## Calculated surface energy, mean nearest-neighbour distance and work function for films that contain molybdenum

The table below lists the surface energy, mean nearest-neighbour distance and work function of 6 films that contain molybdenum, all calculated with r2SCAN+D3(BJ) in the unnamed code.

| crystal | crystal structure | film | surface energy (J/m²) | mean nearest-neighbour distance (Å) | work function (eV) |
|---|---|---|---|---|---|
| W2MoSi6(001) | C222 | 19.8 Å | 2.6 | 2.510 | 4.1 |
| WMoN2(10-10) | P-3m1 | 4.9 Å | 2.3 | 2.074 | 4.6 |
| BaMo3Te3(0001) | P6_3/m | 11.4 Å | 1.0 | 2.809 | 3.3 |
| TiMoN(110) | I4_1md | 4.4 Å | 3.3 | 1.952 | 3.6 |
| MgMoN2(11-20) | P6_3/mmc | 5.8 Å | 3.8 | 1.982 | 3.3 |
| MoSi2(11-20) | P6_222 | 3.8 Å | 2.6 | 2.471 | 4.5 |

The largest mean nearest-neighbour distance belongs to BaMo3Te3(0001) (2.809 Å). The smallest mean nearest-neighbour distance belongs to TiMoN(110) (1.952 Å). As a rule of thumb for this table, the surface energy is lower in crystals whose mean nearest-neighbour distance is larger. Not every pair fits. W2MoSi6(001) has a mean nearest-neighbour distance of 2.510 Å and WMoN2(10-10) one of 2.074 Å, so the mean nearest-neighbour distance of W2MoSi6(001) is larger, but the surface energy of W2MoSi6(001) is higher: 2.6 J/m², compared with 2.3 J/m² for WMoN2(10-10).